Elemental crystals: volume per atom and density

Calculations with r2SCAN, performed in the unnamed plane-wave code, provide the volume per atom and density of the 10 elemental crystals gathered in the following table.

| crystal | volume per atom (Å³) | density (g/cm³) |
|---|---|---|
| Mo (diamond) | 22.53 | 7.1 |
| La (fcc) | 37.18 | 6.2 |
| O (C2/m) | 10.37 | 2.6 |
| Si (I4_1/amd) | 15.25 | 3.1 |
| Pt (hcp) | 15.42 | 21.0 |
| Te (R-3m) | 32.39 | 6.5 |
| Os (I4/mmm) | 14.72 | 21.5 |
| Cs (P6_3/mmc) | 124.23 | 1.8 |
| Si (Ia-3) | 18.36 | 2.5 |
| Gd (fcc) | 34.54 | 7.6 |

Knowing the volume per atom of a crystal in this set says little about its density. Density can be written as the mean atomic mass divided by the volume per atom. Expressing these in u and Å³ respectively, one multiplies by 1.6605 to obtain g/cm³. At one end of the range stands Os, with a density of 21.5 g/cm³, and at the other Cs, with 1.8 g/cm³.